# Formation energy and mean nearest-neighbour distance of crystals that contain lead

This table gives calculated formation energy and mean nearest-neighbour distance for 12 crystals that contain lead. The method is PBEsol, and the calculations were done in VASP. The mean atomic mass comes from the formula alone, not from the calculations.

```
crystal               mean atomic mass (u)  formation energy (eV/atom)  mean nearest-neighbour distance (Å)
SrRu2PbO6 (I-42m)                       59                       -1.48                                 2.09
Ti2PbCN2 (P3m1)                         57                       -0.63                                 2.14
La2TiPbO6 (P4/mmm)                      63                       -2.43                                 2.15
Sr2RuPbO6 (P4/mmm)                      58                       -1.74                                 2.16
La2HfPbO6 (P4/mmm)                      76                       -2.46                                 2.24
NiPb3P4 (I-42m)                        101                        0.12                                 2.35
Ge5Pb3 (P3m1)                          123                        0.25                                 2.57
Mg2Pb2As3P (R3m)                        90                       -0.07                                 2.60
LaPt2GePb (Pmm2)                       162                       -0.71                                 2.71
Cs4SnPbCl12 (P4/mmm)                    71                       -1.50                                 2.76
SnPb4Se2S3 (I4mm)                      120                       -0.52                                 2.92
SnPb (rock salt)                       163                        0.12                                 3.11
```

- Where the mean atomic mass is higher, the mean nearest-neighbour distance is mostly larger too.
- Not every crystal fits. NiPb3P4 has the higher mean atomic mass (101 u, against 71 u for Cs4SnPbCl12) but the smaller mean nearest-neighbour distance (2.35 Å, against 2.76 Å).
- LaPt2GePb and SnPb4Se2S3 form a further exception. For LaPt2GePb the mean atomic mass is 162 u and for SnPb4Se2S3 it is 120 u, so LaPt2GePb has the higher mean atomic mass. Even so, the mean nearest-neighbour distance of LaPt2GePb, 2.71 Å, is smaller than that of SnPb4Se2S3, 2.92 Å.
- At one end of the mean nearest-neighbour distance column stands SnPb with 3.11 Å. At the other end stands SrRu2PbO6 with 2.09 Å.